Each of the 12 crystals of three elements in this table has its elastic constant C13, Poisson's ratio and elastic constant C44 given, calculated with MACE-MPA-0 in MACE 0.3.16.

\begin{tabular}{lrrrr}
\hline
crystal & structure & C13 (GPa) & Poisson's ratio & C44 (GPa) \\
\hline
Ga3AsP2 & P3m1 & 43.47 & 0.2739 & 37.3 \\
La2CuSi & P4/mmm & 46.60 & 0.4262 & 19.5 \\
Al5SbAs4 & R3m & 46.66 & 0.3145 & 28.1 \\
TiAl2Co & R3m & 80.87 & 0.4202 & 35.4 \\
La4Hf3O12 & R-3 & 92.24 & 0.2871 & 74.6 \\
Cu6PtRh & P-6m2 & 96.28 & 0.3589 & 40.4 \\
Al2CuRu & P4/mmm & 101.96 & 0.2646 & 88.8 \\
VSi3C4 & P3m1 & 103.87 & 0.2759 & 77.9 \\
TaAlCo6 & P-6m2 & 118.23 & 0.3508 & 58.6 \\
GaFe3Co4 & P4/mmm & 163.05 & 0.2805 & 147.4 \\
Ta2MnFe & P4/mmm & 169.57 & 0.3187 & 94.2 \\
HfCrC2 & R-3m & 192.93 & 0.2503 & 200.6 \\
\hline
\end{tabular}

The Poisson's ratio ranges from 0.2503 for HfCrC2 up to 0.4262 for La2CuSi. Crystals with a higher elastic constant C44 mostly have a lower Poisson's ratio. Compare Ta2MnFe and Ga3AsP2. The elastic constant C44 of Ta2MnFe is higher, 94.2 GPa against 37.3 GPa, but its Poisson's ratio is higher: 0.3187 against 0.2739.